# Calculated Fermi velocities of crystals of two elements

For 8 crystals of two elements, the table gives the Fermi velocities as calculated with PW91 in GPAW. The structures had been relaxed with PBE before these calculations. The column of mean atomic mass comes from the formula, not from the calculations.

| crystal | structure | mean atomic mass (u) | mean Fermi velocity (×10⁵ m/s) |
|---|---|---|---|
| FeS | zinc blende | 43.95 | 4.24 |
| NiH | rock salt | 29.85 | 4.10 |
| TiH2 | fluorite | 16.63 | 1.89 |
| NaGe | Fd-3m | 47.81 | 6.28 |
| PtAs2 | CdI2 type | 114.97 | 10.14 |
| CdSe | rock salt | 95.69 | 4.06 |
| MnO | rock salt | 35.47 | 3.61 |
| SnP | I4mm | 74.84 | 13.04 |

The crystals with a higher mean atomic mass mostly also have a higher Fermi velocity. Against this tendency, CdSe has a higher mean atomic mass than FeS (95.69 u and 43.95 u) and still a lower Fermi velocity (4.06 ×10⁵ m/s and 4.24 ×10⁵ m/s).